Calculated transverse speed of sound and bulk modulus for crystals of space group Imm2

The transverse speed of sound and bulk modulus shown here were obtained from PBEsol calculations in the unnamed code for 14 crystals of space group Imm2.

| crystal | transverse speed of sound (km/s) | bulk modulus (GPa) |
|---|---|---|
| ScGa2InO6 | 3.7 | 189.6 |
| ZnCdHgS3 | 1.9 | 66.1 |
| Zn3SeS2 | 2.7 | 73.9 |
| LuYAl2O6 | 3.9 | 200.0 |
| ZnCdHgTe3 | 1.6 | 44.2 |
| W4SiGe7 | 3.6 | 196.1 |
| GaIn4As2P3 | 2.5 | 64.3 |
| In2AuSb3 | 1.0 | 47.0 |
| In5AsP4 | 2.5 | 64.4 |
| Zr3Ge3N8 | 3.4 | 182.4 |
| In3AsP2 | 2.4 | 63.0 |
| CsRb5O6 | 1.5 | 27.9 |
| ZnCdHgSe3 | 1.7 | 55.5 |
| MgZn4S3O2 | 2.8 | 92.2 |

Of all the crystals in the table, LuYAl2O6 had the highest bulk modulus (200.0 GPa), and CsRb5O6 had the lowest bulk modulus (27.9 GPa). When the crystals were compared, those with a higher bulk modulus mostly also had a higher transverse speed of sound. This did not hold for ZnCdHgS3 and GaIn4As2P3. The bulk modulus of ZnCdHgS3 was higher, 66.1 GPa against 64.3 GPa, yet its transverse speed of sound was lower, 1.9 km/s against 2.5 km/s. The bulk modulus decreased steadily along the series ZnCdHgS3 66.1 GPa, ZnCdHgSe3 55.5 GPa, ZnCdHgTe3 44.2 GPa, in which one element moved down its group.